Listed in the table are the minimum direct gaps of 10 crystals that contain zirconium, computed with HSE06@PBE using the GPAW 26.7.0 code. Keep in mind that a different method, PBEsol, was used to relax the crystal structures before these calculations were done. Unlike the other columns, the mean atomic mass needs no calculation of this kind, since it is fixed by the formula.

```
crystal            mean atomic mass (u)  minimum direct gap (eV)
ZrGeO4 (P-4m2)                    37.98                      2.5
ZrGeO4 (R-3m)                     37.98                      3.6
ZrSnPb2O6 (Cm)                    72.03                      3.7
ZrSiN2F2 (Fdd2)                   30.89                      4.6
BaZrAl2O6 (Imm2)                  37.85                      5.3
BaSrZrHfO6 (Pmmm)                 59.07                      5.3
Ca2ZrHfO6 (I4/m)                  44.59                      5.9
ZrHfGe2O8 (I-4m2)                 45.25                      6.2
ZrSiGeO6 (P2)                     31.99                      6.5
ZrHfSi2O8 (I-4)                   37.82                      6.7
```

The minimum direct gap ranges from 2.5 eV for ZrGeO4 (P-4m2) up to 6.7 eV for ZrHfSi2O8. We looked for a connection between minimum direct gap and mean atomic mass in these data but found none that is clear. The mean minimum direct gap is 6.0 eV for the 4 crystals that contain hafnium and 4.4 eV for all other crystals in the table.